# Table of films with (10-10) faces with net spin moment per atom and density of states near the Fermi level

The numbers below are calculated, not measured: net spin moment per atom and density of states near the Fermi level for 10 films with (10-10) faces, obtained with PBEsol in GPAW 26.7.0. Before these calculations, the structures had been relaxed with a different method, PBE.

<table>
<tr><th>crystal</th><th>crystal structure</th><th>film</th><th>net moment per atom (μB)</th><th>DOS within 0.2 eV of the Fermi level (states/eV per atom)</th></tr>
<tr><td>Co(10-10)</td><td>hcp</td><td>13.0 Å</td><td>1.651</td><td>0.94</td></tr>
<tr><td>FePt(10-10)</td><td>R-3m</td><td>4.7 Å</td><td>1.721</td><td>0.94</td></tr>
<tr><td>Nb3Mn3As4P2(10-10)</td><td>–</td><td>9 Å, P at the surface</td><td>0.834</td><td>0.75</td></tr>
<tr><td>NbMnAs2(10-10)</td><td>–</td><td>9 Å, As at the surface</td><td>0.847</td><td>0.76</td></tr>
<tr><td>Ta4V2C3(10-10)</td><td>–</td><td>8 Å, V at the surface</td><td>0.333</td><td>0.72</td></tr>
<tr><td>Nb3Mn3Bi2As4(10-10)</td><td>–</td><td>9 Å, Bi at the surface</td><td>0.879</td><td>0.78</td></tr>
<tr><td>Nb3Mn3Sn2As4(10-10)</td><td>–</td><td>9 Å, Sn at the surface</td><td>0.807</td><td>0.86</td></tr>
<tr><td>MnSb(10-10)</td><td>NiAs type</td><td>3.5 Å</td><td>1.771</td><td>0.46</td></tr>
<tr><td>CoCu(10-10)</td><td>NiAs type</td><td>6.5 Å</td><td>0.837</td><td>1.06</td></tr>
<tr><td>Mn3Bi2P(10-10)</td><td>–</td><td>11 Å, P at the surface</td><td>1.794</td><td>0.51</td></tr>
</table>

There is no clear trend linking net spin moment per atom and density of states near the Fermi level among the entries here. Compare Nb3Mn3As4P2(10-10) and CoCu(10-10). Their net spin moment per atom is almost equal, 0.834 μB and 0.837 μB, while the density of states near the Fermi level is 0.75 states/eV per atom for Nb3Mn3As4P2(10-10) and 1.06 states/eV per atom for CoCu(10-10).